Calculated values of layer spacing, energy above the bulk and band gap are given below for 12 sheets that contain selenium. All were obtained with LDA in GPAW.

| crystal | form | layer spacing (Å) | energy above the bulk (J/m²) | band gap (eV) |
|---|---|---|---|---|
| AlSe | 2 layers | 8.09 | 0.13 | 1.6 |
| Al2SeS | 3 layers | 7.96 | 0.13 | 1.4 |
| MoSe2 | 2 layers | 6.34 | 0.21 | 1.1 |
| WSe2 | 5 layers | 6.41 | 0.20 | 0.9 |
| GaInTeSe | 3 layers | 8.16 | 0.16 | 0.9 |
| Bi2TeSe2 | 3 layers | 9.48 | 0.29 | 0.5 |
| MoTeSe | 3 layers | 6.63 | 0.23 | 0.4 |
| ZrSe2 | 2 layers | 5.94 | 0.27 | 0.2 |
| HfSe2 | 4 layers | 5.99 | 0.26 | 0.1 |
| YGaSe3 | 2 layers | 9.43 | 0.38 | 0.0 |
| TaSe2 | 3 layers | 6.32 | 0.25 | 0.0 |
| HfTeSe | 3 layers | 6.31 | 0.25 | 0.0 |

Crystals with a larger band gap tend to have a lower energy above the bulk, though not without exceptions. The tendency does not hold for Bi2TeSe2 compared with TaSe2. With band gap values of 0.5 eV and 0.0 eV, their energies above the bulk are 0.29 J/m² and 0.25 J/m², so the energy above the bulk of Bi2TeSe2 is higher. The tendency is also broken by ZrSe2 and HfTeSe: the band gap is larger for ZrSe2 (0.2 eV) than for HfTeSe (0.0 eV), yet the energy above the bulk of ZrSe2, 0.27 J/m², is higher than the 0.25 J/m² found for HfTeSe.